**Calculated formation energy and density of states near the Fermi level for crystals that contain titanium**

Below are formation energy and density of states near the Fermi level of 13 crystals that contain titanium. None of the values is measured. They were computed in VASP 6.6.1 with PBEsol. Mean atomic mass is derived from the formula. It is not an output of the calculations.

| crystal | structure | mean atomic mass (u) | formation energy (eV/atom) | DOS within 0.2 eV of the Fermi level (states/eV per atom) |
|---|---|---|---|---|
| Ti2Nb3N5 | I4/mmm | 44.4 | -1.514 | 0.4 |
| TiWN | Pmn2_1 | 81.9 | -0.980 | 0.5 |
| ZrTiCo4Si4 | C2/m | 48.7 | -0.792 | 0.5 |
| TiMo7 | P2/m | 89.9 | -0.079 | 0.5 |
| TiAl2Pt3 | P-3m1 | 114.5 | -0.953 | 0.5 |
| Ti5Si3Ge2 | P2/m | 46.9 | -0.564 | 0.6 |
| ZrTiV2N4 | Pmm2 | 37.1 | -1.509 | 0.6 |
| Ti3PtSi4 | Amm2 | 56.4 | -0.615 | 0.6 |
| HfTiV2Si4 | R3m | 55.1 | -0.409 | 0.8 |
| Zr3Ti2Al | R32 | 66.1 | -0.067 | 1.1 |
| TiNb | P3m1 | 70.4 | 0.159 | 1.4 |
| TiRh | WC type | 75.4 | -0.454 | 1.5 |
| Ti3V3GaGe | R3 | 54.8 | -0.316 | 1.7 |

The trend is positive. A higher density of states near the Fermi level usually comes with a higher formation energy. Compare Ti5Si3Ge2 with TiMo7. The density of states near the Fermi level of Ti5Si3Ge2 is higher, at 0.6 states/eV per atom against 0.5 states/eV per atom. The formation energy of Ti5Si3Ge2 is lower, at -0.564 eV/atom against -0.079 eV/atom. This breaks the trend. ZrTiV2N4 and ZrTiCo4Si4 form another exception. ZrTiV2N4 has the higher density of states near the Fermi level, at 0.6 states/eV per atom against 0.5 states/eV per atom. Yet its formation energy is lower, at -1.509 eV/atom against -0.792 eV/atom. The 3 crystals that contain nitrogen have a mean density of states near the Fermi level of 0.5 states/eV per atom. The others average 0.9 states/eV per atom.